Films with (001) faces that contain silicon: minimum direct gap and ionisation energy

This table covers 13 films with (001) faces that contain silicon. Its columns give the minimum direct gap and ionisation energy. The numbers come from PBE calculations run in Quantum ESPRESSO 7.5.

| crystal | crystal structure | film | minimum direct gap (eV) | ionisation energy (eV) |
|---|---|---|---|---|
| Si2Ge(001) | C2/m | 3.8 Å, H-capped | 1.986 | 4.992 |
| SnSiO4(001) | P2_1 | 9.4 Å | 2.571 | 8.159 |
| SiO2(001) | P4_12_12 | 8.9 Å | 3.656 | 8.092 |
| MgSiO3(001) | C2/c | 5.0 Å | 3.247 | 5.760 |
| Si5Se2O8(001) | – | 9 Å, Se at the surface | 2.477 | 6.437 |
| Si3Ge(001) | Cmcm | 3.9 Å, H-capped | 2.146 | 5.099 |
| PtSiS(001) | P2_13 | 11.7 Å | 0.702 | 5.496 |
| Si5S2O8(001) | – | 9 Å, S at the surface | 2.934 | 7.066 |
| Si2SeO3(001) | – | 7 Å, Se at the surface | 2.428 | 6.441 |
| Si(001) | diamond | 17.8 Å, H-capped | 0.914 | 4.866 |
| Si2SO3(001) | – | 7 Å, S at the surface | 2.888 | 7.053 |
| Al2Ga2SiO8(001) | C2/m | 22.5 Å | 1.755 | 6.640 |
| SiGeO4(001) | P2_1/c | 4.7 Å | 4.086 | 8.071 |

Let us start with the minimum direct gap. SiGeO4(001) has the largest minimum direct gap in the table, at 4.086 eV. PtSiS(001) has the smallest, at 0.702 eV. Now compare the ionisation energy with the minimum direct gap. Crystals with a higher ionisation energy mostly have a larger minimum direct gap as well. This is a tendency, not a strict rule.

Take SnSiO4(001) and MgSiO3(001) as a counterexample. Their ionisation energy values are 8.159 eV and 5.760 eV. Their minimum direct gap values are 2.571 eV and 3.247 eV. So SnSiO4(001) has the higher ionisation energy, but its minimum direct gap is smaller. Take the 9 crystals that contain oxygen. Their minimum direct gap averages 2.894 eV. The other crystals average 1.437 eV.